I calculated maximum atomic spin moment and change in volume per atom for 15 point defects in crystals that contain nickel with PBEsol, using the unnamed code. The results are collected in the table below.

```
crystal,crystal structure,defect,max. spin moment of an atom (μB),change in volume (%)
Ni7Cu,Fm-3m,"Al-doped, cell of 32 atoms",0.5,0.630
Ni4PdPt2,R3m,25% Al,0.7,2.845
Ni7Pt,C2/m,7.14% Pd,0.8,2.398
Cd2Co3Ni3N2,Pmmm,12.5% O,1.0,0.503
NiMoO4,P2/c,"Ga-doped, cell of 24 atoms",1.3,0.428
Co3Ni3Pt2,Pmmm,8.33% Pd,1.9,1.229
CoNiRu2,Pmmm,25% Fe,2.3,-2.639
FeCoNi,Imm2,"Pt-doped, cell of 27 atoms",2.6,1.998
FeNi,Fmmm,6.25% Cu,2.6,0.236
Al3NiCuPt,R3m,"Fe-doped, cell of 24 atoms",2.7,0.480
Fe2Co3Ni3,Pmmm,16.7% Pt,2.7,3.278
Mn2Fe3Ni7,Fmmm,7.14% Ag,2.9,3.115
MnFeCo2Ni4,Pmm2,25% Cu,3.0,0.633
MnNi9Pt2,Cmmm,"Ag-doped, cell of 24 atoms",3.1,0.452
MnNiF4,Cmmm,"Bi-doped, cell of 24 atoms",4.1,8.697
```

In this table, knowing the change in volume per atom of a crystal tells me little about its maximum atomic spin moment.